Maximum atomic spin moment and density of states near the Fermi level, calculated for point defects in crystals that contain tin

This brief covers 15 point defects in crystals that contain tin. Their maximum atomic spin moment and density of states near the Fermi level were calculated with PBEsol, run in GPAW.

```
crystal    crystal structure                        defect  max. spin moment of an atom (μB)  DOS within 0.4 eV of the Fermi level (states/eV per atom)
Ge3Sn                   P3m1    Mn-doped, cell of 36 atoms                              3.23                                                        0.2
Ge2Sn                   P3m1    Mn-doped, cell of 24 atoms                              3.21                                                        0.2
InCuSnO4                Imma  In vacancy, cell of 27 atoms                              0.51                                                        0.3
MnCu2SnS4              I-42m                        25% Pd                              3.66                                                        0.3
MnAuSn          half-Heusler  Sn vacancy, cell of 23 atoms                              3.96                                                        0.4
Sr2RuSnO6               I4/m                       16.7% N                              0.56                                                        0.4
Co3Sn2S2                R-3m    Al-doped, cell of 28 atoms                              0.25                                                        0.5
TiFe2Sn              Heusler                        25% Co                              0.70                                                        0.5
TiCo2Sn              Heusler    In-doped, cell of 32 atoms                              0.96                                                        0.5
MnNi2Sn              Heusler                        25% In                              3.39                                                        0.7
Fe3Sn               P6_3/mmc                        25% Pb                              2.23                                                        0.7
FeRu2Sn              Heusler  Sn vacancy, cell of 31 atoms                              3.01                                                        0.9
Co3Ni4Sn4               P3m1                      6.25% Fe                              2.65                                                        0.9
Mn3Sn               P6_3/mmc                        25% Pb                              1.60                                                        1.1
Co2AuSn                P-6m2                        25% Pd                              1.25                                                        1.1
```

The maximum atomic spin moment does not follow the density of states near the Fermi level in any clear way here.